Calculated density of states near the Fermi level and outward shift of the neighbours for 12 point defects in crystals that contain hafnium follow. Method: PBEsol, program: unnamed code.

```
crystal,crystal structure,defect,DOS within 0.4 eV of the Fermi level (states/eV per atom),mean outward shift of neighbours (Å)
ZrHf3Ti2N6,C2/m,"Ti vacancy, cell of 23 atoms",0.30,0.099
Hf3Ti3C2N4,Cm,"Ti vacancy (next to 2 C and 4 N), cell of 35 atoms",0.24,0.098
HfTiSi4,F222,"Ti vacancy, cell of 35 atoms",0.38,-0.009
Hf8C5,R-3m,"C vacancy (site 1 of 3), cell of 25 atoms",0.50,0.054
Hf2Ti2NbN5,R3m,"Ti vacancy (site 2 of 2), cell of 39 atoms",0.34,0.060
ZrHf3N4,Pm-3m,"Hf vacancy, cell of 31 atoms",0.29,0.059
ZrHfCO,R3m,"C vacancy, cell of 27 atoms",0.39,0.037
HfCoNiSi2,C2/m,"Si vacancy (next to 1 Co, 3 Ni and 1 Si), cell of 29 atoms",0.64,-0.161
HfRh3,Cu3Au type,"Rh vacancy, cell of 31 atoms",0.97,-0.014
Hf3N2,R-3m,"N vacancy, cell of 34 atoms",0.42,0.041
ZrHfTiN3,Imm2,"Ti-on-Hf antisite, cell of 30 atoms",0.40,-0.025
Hf3Nb2CN4,R-3m,"N vacancy (next to 3 Hf and 3 Nb), cell of 39 atoms",0.33,0.019
```

Density of states near the Fermi level is highest for the Rh vacancy in HfRh3, at 0.97 states/eV per atom, and lowest for the Ti vacancy in Hf3Ti3C2N4, at 0.24 states/eV per atom. The table shows density of states near the Fermi level falling as outward shift of the neighbours rises. Crystals with a larger outward shift of the neighbours mostly have a lower density of states near the Fermi level. The C vacancy in Hf8C5 and the Ti vacancy in HfTiSi4 go against this tendency. The C vacancy in Hf8C5 has the larger outward shift of the neighbours (0.054 Å against -0.009 Å), yet its density of states near the Fermi level is higher: 0.50 states/eV per atom against 0.38 states/eV per atom. The 7 crystals that contain nitrogen have a mean density of states near the Fermi level of 0.33 states/eV per atom. The others average 0.58 states/eV per atom.